We calculated the band gaps of 9 crystals of space group Amm2. The method was rVV10, and the program was VASP. The mean atomic mass is not a calculated result. It follows from the formula.

```
crystal	mean atomic mass (u)	band gap (eV)
Ru2Br3Cl3	68.5	0.0
Sn2SeS	87.1	0.5
AlB2P3	23.6	0.9
B3SbP4	34.8	0.0
ScB2N3	18.1	0.2
AlBSb2	70.3	0.0
InB3N4	25.4	0.0
AlB3P4	22.9	0.4
AlB2As3	45.6	0.7
```

Group the crystals that contain aluminium. There are 4 of them, with a mean band gap of 0.5 eV. The others average 0.1 eV. No clear pattern connects the mean atomic mass with the band gap in this table.